## Density, density of states near the Fermi level, lattice parameter a and Fermi velocity across crystals of space group I4/mmm

Here are 13 crystals of space group I4/mmm, each with its density, density of states near the Fermi level, lattice parameter a and Fermi velocity as calculated with TPSS in VASP 6.6.1.

```
crystal  density (g/cm³)  DOS within 0.2 eV of the Fermi level (states/eV per atom)  a (Å)  mean Fermi velocity (×10⁵ m/s)
Au                 18.58                                                        0.3  3.472                           13.79
AgSn2               8.16                                                        0.4  3.246                            9.78
Ir                 21.62                                                        1.2  3.328                            6.64
Pt                 20.90                                                        1.1  3.365                            6.41
TaPd3              13.63                                                        0.4  3.901                            5.32
Rh                 12.08                                                        1.5  3.253                            5.29
VSi2                4.74                                                        0.4  3.110                            5.09
TaNi3              12.30                                                        0.4  3.602                            4.39
Hf2Cd              12.18                                                        0.7  3.057                            3.58
V2In                7.60                                                        0.7  3.183                            3.42
Zr2Cd               7.45                                                        0.9  3.069                            3.35
Ti2Cd               6.40                                                        0.7  2.846                            2.79
V2Al                5.11                                                        0.9  3.108                            2.77
```

Au has the highest Fermi velocity in the table, at 13.79 ×10⁵ m/s. V2Al has the lowest Fermi velocity, at 2.77 ×10⁵ m/s. Crystals with a higher Fermi velocity tend to have a higher density as well. AgSn2 and TaPd3 run the other way. The Fermi velocity of AgSn2, at 9.78 ×10⁵ m/s, is higher than the 5.32 ×10⁵ m/s of TaPd3, yet the density of AgSn2 is lower, at 8.16 g/cm³ against 13.63 g/cm³. The 3 crystals that contain cadmium have a mean Fermi velocity of 3.24 ×10⁵ m/s, the rest one of 6.29 ×10⁵ m/s.